The following table gathers 13 films with (001) faces. For each of them, the mean nearest-neighbour distance and surface energy were obtained by calculation with PET-MAD-S 1.6 in UPET 0.3.1.

| crystal | crystal structure | film | mean nearest-neighbour distance (Å) | surface energy (J/m²) |
|---|---|---|---|---|
| PdPtTe4(001) | P2_1/c | 10.0 Å | 2.713 | 0.17 |
| SrCrO4(001) | P2_1/c | 6.9 Å | 1.779 | 0.37 |
| InAs(001) | rock salt | 8.5 Å | 2.779 | 0.42 |
| Cd3Se2S(001) | Immm | 17.7 Å | 2.727 | 0.59 |
| PtSn4(001) | Ccce | 6.4 Å | 2.637 | 0.62 |
| Li4NF(001) | I4_1/a | 4.9 Å | 1.888 | 0.73 |
| Cu2As(001) | P4/nmm | 17.8 Å | 2.487 | 0.75 |
| YAsO4(001) | I4_1/a | 11.1 Å | 1.799 | 0.90 |
| MgGeO3(001) | C2/c | 10.2 Å | 1.788 | 1.26 |
| Al2CuPt(001) | P2_1 | 14.5 Å | 2.505 | 1.43 |
| Zr2TaC2N(001) | I4/mmm | 13.7 Å | 2.193 | 1.87 |
| WSi2(001) | I4/mmm | 3.9 Å | 2.505 | 2.08 |
| TaW6(001) | C2/m | 14.0 Å | 2.686 | 3.92 |

The surface energy spans a range from 0.17 J/m² for PdPtTe4(001) up to 3.92 J/m² for TaW6(001). For the crystals at hand, the mean nearest-neighbour distance does not follow the surface energy in any recognisable way.